Maximum shift of a host atom, gap between filled and empty levels, outward shift of the neighbours and defect formation energy for a set of point defects in crystals that contain sulfur

Listed below are the maximum shift of a host atom, gap between filled and empty levels, outward shift of the neighbours and defect formation energy of 12 point defects in crystals that contain sulfur, as calculated in VASP with PBE+D3(BJ).

| crystal | crystal structure | defect | max. shift of a host atom (Å) | gap between filled and empty levels (eV) | mean outward shift of neighbours (Å) | defect formation energy (eV) |
|---|---|---|---|---|---|---|
| Al2SeS | P-6m2 | Se-on-S antisite, cell of 32 atoms | 0.05 | 1.2 | 0.046 | 0.5 |
| ZrSnS4 | P3m1 | Sn vacancy, cell of 23 atoms | 1.32 | 0.6 | -0.261 | 3.8 |
| PtSnSe2S2 | P2/m | S-on-Se antisite, cell of 24 atoms | 0.04 | 0.4 | -0.014 | -0.2 |
| HfSnSe2S2 | Pm | Se-on-Sn antisite, cell of 24 atoms | 0.12 | 0.4 | -0.019 | 1.3 |
| Mo4Te3SeS4 | Pm | Te vacancy (site 3 of 3), cell of 23 atoms | 0.07 | 0.2 | -0.065 | 2.4 |
| WMo3Se4S4 | P3m1 | Mo vacancy (site 1 of 3), cell of 35 atoms | 0.18 | 0.0 | 0.006 | 5.8 |
| WMoSe2S2 | P-6m2 | Mo vacancy, −1.5% biaxial strain in the (0001) plane, cell of 23 atoms | 0.10 | 0.0 | -0.101 | 4.9 |
| W2Se3S | Pmn2_1 | S-on-W antisite (next to 6 Se), cell of 24 atoms | 0.55 | 0.0 | 0.150 | 4.6 |
| W2Mo2Se3S5 | Pm | Se-on-Mo antisite (next to 5 S and 1 Se), cell of 24 atoms | 0.13 | 0.0 | 0.074 | 6.0 |
| NiPS3 | C2/m | S-on-P antisite, cell of 30 atoms | 0.35 | 0.0 | 0.098 | 2.0 |
| W3MoSeS7 | P3m1 | W vacancy (site 3 of 3), cell of 47 atoms | 0.08 | 0.0 | 0.002 | 6.4 |
| WSeS | P-6m2 | W vacancy (next to 6 Se), cell of 23 atoms | 0.09 | 0.0 | -0.085 | 4.8 |

The defect formation energy and the gap between filled and empty levels tend to move in opposite directions: crystals with a higher defect formation energy mostly show a smaller gap between filled and empty levels. Compared with the S-on-P antisite in NiPS3, the Sn vacancy in ZrSnS4 has the higher defect formation energy (3.8 eV against 2.0 eV) and nevertheless the larger gap between filled and empty levels (0.6 eV against 0.0 eV), contrary to the tendency. Averaged over the 6 crystals that contain tungsten, the defect formation energy is 5.4 eV. For the others, the mean is 1.6 eV. Of the crystals in the table, the W vacancy in W3MoSeS7 has the highest defect formation energy (6.4 eV) and the S-on-Se antisite in PtSnSe2S2 the lowest (-0.2 eV). All defects are neutral, and their energies refer to the exchange of atoms with the pure elements.